## A computational survey of formation energy, mean nearest-neighbour distance and minimum optical phonon frequency in crystals that contain nitrogen

For 17 crystals that contain nitrogen, the formation energy, mean nearest-neighbour distance and minimum optical phonon frequency were determined by calculation. The method was MACE-MPA-0 and the code was MACE 0.3.16.

| crystal | structure | formation energy (eV/atom) | mean nearest-neighbour distance (Å) | min. optical phonon at Γ (cm⁻¹) |
|---|---|---|---|---|
| ZrHf4N5 | R-3m | −1.8068 | 2.260 | 70 |
| TiWN | P3m1 | −0.8102 | 2.103 | 71 |
| ZnAgN | half-Heusler | 0.7332 | 2.375 | −79 |
| Ti3AlN4 | C2/m | −1.5678 | 2.064 | 156 |
| TiAlN2 | P3m1 | −1.3962 | 1.927 | 89 |
| CaCN2 | R-3m | −0.9889 | 1.551 | 232 |
| CsCN | Amm2 | −0.3550 | 1.874 | 76 |
| TaInN2O | C2/m | −0.9475 | 2.081 | −192 |
| TiCrN2 | P2/m | −1.0895 | 2.035 | 61 |
| LaTaCd2N4 | I-4m2 | −0.4715 | 2.213 | −231 |
| WN | wurtzite | −0.1642 | 2.095 | 76 |
| ZnGeN2 | P3m1 | −0.0910 | 1.899 | 128 |
| TiNb4VN6 | P3m1 | −1.0855 | 2.151 | 30 |
| AlGa7P6N2 | R3m | −0.3619 | 2.222 | 39 |
| ScIn6BN8 | P-42m | −0.1732 | 1.987 | 86 |
| Sc3Al2GaN6 | Pmm2 | −1.3231 | 2.107 | −70 |
| CrW3Mo2N6 | C2/m | −0.3137 | 2.132 | 112 |

A larger mean nearest-neighbour distance is, for the most part, accompanied by a lower minimum optical phonon frequency. Comparing ZrHf4N5 with TaInN2O illustrates a departure from the trend. With a mean nearest-neighbour distance of 2.260 Å against 2.081 Å, ZrHf4N5 might be expected to follow the pattern, yet its minimum optical phonon frequency of 70 cm⁻¹ is higher than the −192 cm⁻¹ found for TaInN2O. Likewise, CrW3Mo2N6 exceeds TiCrN2 in mean nearest-neighbour distance, with a larger value of 2.132 Å against 2.035 Å, whilst its minimum optical phonon frequency of 112 cm⁻¹ is higher than the 61 cm⁻¹ obtained for TiCrN2. Of the crystals considered, CaCN2 has the highest minimum optical phonon frequency, at 232 cm⁻¹, whereas LaTaCd2N4 has the lowest, at −231 cm⁻¹. In the table of phonon frequencies, a negative value represents an imaginary frequency. Its presence shows that the structure, as given, is not stable.